The table lists the change in volume per atom and density of states near the Fermi level of 13 point defects in crystals that contain rhodium, calculated with r2SCAN in VASP.

\begin{tabular}{lrrrr}
\hline
crystal & crystal structure & defect & change in volume (\%) & DOS within 0.4 eV of the Fermi level (states/eV per atom) \\
\hline
ThGaRh & P-62m & 16.7\% Zr & -2.67 & 0.633 \\
CaRh2 & cubic Laves & Ta-doped, cell of 24 atoms & -1.62 & 0.783 \\
YRh2Si2 & I4/mmm & Co-doped, cell of 25 atoms & -1.04 & 0.419 \\
Rh & fcc & 12.5\% V & -1.01 & 1.052 \\
Al2Rh & antifluorite & Si-doped, cell of 24 atoms & -0.71 & 0.400 \\
LiAl2Rh & Heusler & Si-doped, cell of 32 atoms & -0.67 & 0.342 \\
BaRh2 & cubic Laves & Sr-doped, cell of 24 atoms & -0.46 & 1.060 \\
TiRh2W & P4/mmm & 25\% Mo & -0.22 & 0.813 \\
LaRhAs & I4\_1md & 10\% Si & -0.08 & 0.548 \\
Ti2Rh & I4/mcm & 12.5\% Ag & 0.24 & 1.422 \\
Al2CuRh & Pmm2 & Zn-doped, cell of 24 atoms & 1.07 & 0.292 \\
AlRh3 & P6\_3/mmc & Cd-doped, cell of 24 atoms & 1.69 & 0.878 \\
YRh2 & cubic Laves & 25\% La & 1.71 & 0.650 \\
\hline
\end{tabular}

The density of states near the Fermi level and the change in volume per atom show no clear relation in this table. Of all entries, YRh2 with 25% La reaches the largest change in volume per atom with 1.71 %, while ThGaRh with 16.7% Zr stays at -2.67 %, the smallest value listed.